Calculated elastic constant C11 and band gap of crystals with the half-Heusler structure

The table lists the elastic constant C11 and band gap of 9 crystals with the half-Heusler structure. All values were calculated with r2SCAN in GPAW.

| crystal | C11 (GPa) | band gap (eV) |
|---|---|---|
| ZrCoAs | 300 | 1.4 |
| TiRuTe | 240 | 1.0 |
| TiNiGe | 271 | 0.8 |
| YPtSb | 176 | 0.5 |
| YNiSb | 206 | 0.4 |
| YPdSb | 154 | 0.3 |
| LiCdBi | 56 | 0.0 |
| AlAgGe | 87 | 0.0 |
| LiInSn | 69 | 0.0 |

The table shows a link between the two properties. A larger band gap mostly comes with a higher elastic constant C11. Compare TiRuTe with TiNiGe. The band gap is larger for TiRuTe (1.0 eV) than for TiNiGe (0.8 eV). Still, the elastic constant C11 of TiRuTe is lower, at 240 GPa against 271 GPa. Of all crystals in the table, ZrCoAs has the highest elastic constant C11, at 300 GPa. The lowest elastic constant C11 belongs to LiCdBi, at 56 GPa.